# Computed band gap, mean nearest-neighbour distance and density of crystals of space group Imm2 that contain scandium

For 7 crystals of space group Imm2 that contain scandium, I calculated the band gap, mean nearest-neighbour distance and density with r2SCAN, using VASP. The values are collected below.

| crystal | band gap (eV) | mean nearest-neighbour distance (Å) | density (g/cm³) |
|---|---|---|---|
| YScGaN3 | 1.4 | 2.2024 | 5.7 |
| La3Sc | 0.0 | 3.4871 | 5.6 |
| Sc8Te3Se5 | 0.0 | 2.7469 | 5.3 |
| Sc2GeTe2Se2 | 0.6 | 2.7019 | 5.1 |
| YScAl2O6 | 4.3 | 1.9344 | 4.8 |
| ScAl2GaO6 | 3.3 | 1.8788 | 4.7 |
| YSc3AlN5 | 0.7 | 2.1947 | 4.6 |

The 3 crystals that contain aluminium have a mean band gap of 2.8 eV, against 0.5 eV for the others. The band gap and the mean nearest-neighbour distance broadly move in opposite directions. Crystals with a larger band gap mostly have a smaller mean nearest-neighbour distance. This does not hold for YScGaN3 and YSc3AlN5. Although the band gap of YScGaN3 is larger (1.4 eV compared with 0.7 eV), its mean nearest-neighbour distance is larger (2.2024 Å compared with 2.1947 Å).